### On the electron affinity, ionisation energy and mean nearest-neighbour distance of films with (100) faces that contain selenium

Calculated values of the electron affinity, ionisation energy and mean nearest-neighbour distance are given below for 9 films with (100) faces that contain selenium. They were obtained with PBE, using VASP 6.6.1.

| crystal | crystal structure | film | electron affinity (eV) | ionisation energy (eV) | mean nearest-neighbour distance (Å) |
|---|---|---|---|---|---|
| In2SeS(100) | Pmn2_1 | 6.1 Å | 4.589 | 5.3 | 2.51 |
| ZnAg2SiSe4(100) | I-4 | 12.0 Å | 4.544 | 5.7 | 2.38 |
| Pb3TeSe2(100) | Immm | 6.7 Å | 4.424 | 4.4 | 3.03 |
| MgHg2Te2Se(100) | I-4m2 | 6.9 Å | 4.381 | 5.2 | 2.74 |
| Zn4HgTeSe4(100) | Imm2 | 8.4 Å | 4.265 | 5.4 | 2.48 |
| Pb5Te4Se(100) | C2/m | 19.8 Å | 4.015 | 4.8 | 3.09 |
| SnPbSe2(100) | P4/nmm | 6.5 Å | 3.968 | 4.5 | 2.74 |
| Zn4BeSe5(100) | I-4m2 | 5.9 Å | 3.833 | 5.7 | 2.37 |
| Zn3Cd2TeSe4(100) | Imm2 | 4.2 Å | 3.613 | 5.6 | 2.48 |

The 3 crystals that contain lead have a mean ionisation energy of 4.6 eV, while the mean for the remaining crystals is 5.5 eV. In general, a higher ionisation energy is accompanied by a smaller mean nearest-neighbour distance, although the relation is not strict. Comparison of Pb5Te4Se(100) with Pb3TeSe2(100) shows a departure from this pattern. The ionisation energy of Pb5Te4Se(100) is higher (4.8 eV compared with 4.4 eV), whereas its mean nearest-neighbour distance is larger (3.09 Å compared with 3.03 Å).